Results for crystals that contain nitrogen: densities

For 13 crystals that contain nitrogen, the table reports the densities as calculated with PBE in VASP. Unlike the other columns, the mean atomic mass follows directly from the formula, not from the calculations.

```
crystal    structure  mean atomic mass (u)  density (g/cm³)
MgSn4N         F-43m                  85.5              5.5
SbAsN2        P6/mmm                  56.2              5.5
MgZr2N          R-3m                  55.2              4.3
ZnSnN2          P3m1                  53.0              7.0
MgPb2H6N       Fm-3m                  45.9              7.5
TaZnAl2N4     P4/mmm                  44.5              7.0
Ca3TiN        P6/mmm                  36.4              1.8
YAl2N3        I4/mmm                  30.8              3.1
Al2GaN3        I-4m2                  27.6              4.2
Al2Si3N         R-3m                  25.4              2.9
Mg2Si3N        P-3m1                  24.5              2.7
Mg5SiN2       P6/mmm                  22.2              2.1
Si3N4          Fd-3m                  20.0              3.9
```

A higher density generally goes along with a higher mean atomic mass in this table, although the trend is not strict. Compared with Ca3TiN, Si3N4 has a higher density (3.9 g/cm³ against 1.8 g/cm³) and still a mean atomic mass that is lower (20.0 u against 36.4 u). The atoms of Ca3TiN weigh more on average than those of Si3N4, but they also occupy more space (32.9 Å³ against 8.4 Å³ per atom). This makes Ca3TiN the less dense crystal. The 4 crystals that contain silicon have a mean density of 2.9 g/cm³, the others a mean of 5.1 g/cm³. The density ranges from 1.8 g/cm³ for Ca3TiN to 7.5 g/cm³ for MgPb2H6N.